Table of mean nearest-neighbour distance, density, formation energy and maximum zone-centre phonon frequency without LO shift for crystals of space group P-6m2 that contain carbon

I ran SevenNet-0 calculations in SevenNet for 12 crystals of space group P-6m2 that contain carbon, and the table gives the mean nearest-neighbour distance, density, formation energy and maximum zone-centre phonon frequency without LO shift that came out of them.

\begin{tabular}{lrrrr}
\hline
crystal & mean nearest-neighbour distance (Å) & density (g/cm³) & formation energy (eV/atom) & max. phonon at Γ, no LO shift (cm⁻¹) \\
\hline
VIn2CS & 2.4243 & 5.67 & 0.27 & 489 \\
K2VCS & 2.6015 & 2.48 & 0.31 & 509 \\
Fe4AsC2Cl & 2.1483 & 6.38 & 0.09 & 512 \\
Nb2CO & 2.2417 & 7.76 & -0.88 & 516 \\
TaVPC & 2.2806 & 7.29 & 0.02 & 549 \\
TiTaCN & 2.1952 & 9.79 & -0.84 & 626 \\
Ta2W3C5 & 2.2227 & 14.61 & -0.12 & 641 \\
MnMoCN & 2.1054 & 7.62 & -0.14 & 650 \\
GaAg2BC2 & 2.1218 & 7.43 & 0.90 & 728 \\
Al2CO & 2.0051 & 3.19 & -1.24 & 756 \\
RbCaCO3F & 1.8134 & 3.10 & -2.45 & 1410 \\
RbZnCO3F & 1.7454 & 3.95 & -1.69 & 1445 \\
\hline
\end{tabular}

The highest maximum zone-centre phonon frequency without LO shift in the table belongs to RbZnCO3F, at 1445 cm⁻¹, and the lowest to VIn2CS, at 489 cm⁻¹. Crystals with a higher maximum zone-centre phonon frequency without LO shift mostly have a smaller mean nearest-neighbour distance. TaVPC and Fe4AsC2Cl go against this: with 549 cm⁻¹ against 512 cm⁻¹, TaVPC has the higher maximum zone-centre phonon frequency without LO shift, while its mean nearest-neighbour distance (2.2806 Å) is larger than that of Fe4AsC2Cl (2.1483 Å).